In the table, calculated values of the minimum direct gap and mean nearest-neighbour distance are given for 9 sheets that contain selenium. The calculations were performed with GPAW at the PBEsol level.

```
crystal       minimum direct gap (eV)  mean nearest-neighbour distance (Å)
Sc2Sb2Te3Se3                    0.878                                2.755
Sb3AsTe3Se3                     0.781                                2.798
ZrTiSnSe6                       0.441                                2.590
CdSe                            1.596                                2.730
W2Te3Se                         1.247                                2.674
W3TeSe5                         1.615                                2.542
SnBiSbSe4                       0.758                                2.870
Ti2Se3S                         0.376                                2.479
Ge2Bi2Se5                       0.717                                2.809
```

Within this table, the minimum direct gap shows no recognisable trend with the mean nearest-neighbour distance.